Table lists 9 crystals of space group Pmm2 with band gap, maximum zone-centre phonon frequency without LO shift and formation energy, calculated with PBE in VASP 6.6.1.

| crystal | band gap (eV) | max. phonon at Γ, no LO shift (cm⁻¹) | formation energy (eV/atom) |
|---|---|---|---|
| BaCaTi2O6 | 2.1 | 710.02 | -3.109 |
| Li2TaNbO6 | 1.9 | 847.63 | -2.608 |
| CaCdSeS | 1.7 | 273.46 | -1.203 |
| Ca2Li2SbAs | 0.0 | 434.26 | -0.843 |
| BeCdTeSe | 1.0 | 450.40 | -0.464 |
| Al4SbAs3 | 0.8 | 362.44 | -0.386 |
| GaInAsP | 0.2 | 305.73 | -0.282 |
| HgPbTeSe | 0.0 | 126.92 | -0.208 |
| AlInBiAs | 0.0 | 298.87 | -0.102 |

Of all entries, Li2TaNbO6 has the highest maximum zone-centre phonon frequency without LO shift and HgPbTeSe the lowest (847.63 cm⁻¹ and 126.92 cm⁻¹). Crystals with a higher maximum zone-centre phonon frequency without LO shift mostly have a lower formation energy. Al4SbAs3 vs CaCdSeS: the maximum zone-centre phonon frequency without LO shift of Al4SbAs3 is higher (362.44 cm⁻¹ vs 273.46 cm⁻¹), its formation energy higher (-0.386 eV/atom vs -1.203 eV/atom). Contrary to the trend.